Computed Debye temperature and minimum optical phonon frequency for crystals of two elements

This table holds Debye temperature and minimum optical phonon frequency for 9 crystals of two elements. The calculations used rigid-ion Morse as implemented in LAMMPS.

```
crystal,structure,elastic Debye temperature (K),min. optical phonon at Γ (cm⁻¹)
SiO2,rutile,986.3,265.1
Al2O3,R-3c,943.6,257.0
GeO2,rutile,809.2,217.8
GeO2,P4_2/mnm,809.1,217.8
TiO2,Pbca,777.6,149.1
GeO2,Pbcn,748.5,195.9
TiO2,I4_1/amd,673.2,258.1
SnO2,rutile,592.5,171.4
TiO2,P3_121,349.9,23.9
```

The minimum optical phonon frequency and the Debye temperature mostly go together: a higher minimum optical phonon frequency usually means a higher Debye temperature. Compare TiO2 (I4_1/amd) and GeO2 (rutile). TiO2 (I4_1/amd) has a higher minimum optical phonon frequency (258.1 cm⁻¹, against 217.8 cm⁻¹ for GeO2 (rutile)), but a lower Debye temperature (673.2 K, against 809.2 K). Across the table, the Debye temperature ranges from 349.9 K for TiO2 (P3_121) to 986.3 K for SiO2. The Debye temperature goes down with each step down the group. The values are SiO2 986.3 K, GeO2 (rutile) 809.2 K, SnO2 592.5 K. The minimum optical phonon frequency of Al2O3 is 257.0 cm⁻¹, close to the 258.1 cm⁻¹ of TiO2 (I4_1/amd). Yet the Debye temperature is 943.6 K for Al2O3 and 673.2 K for TiO2 (I4_1/amd).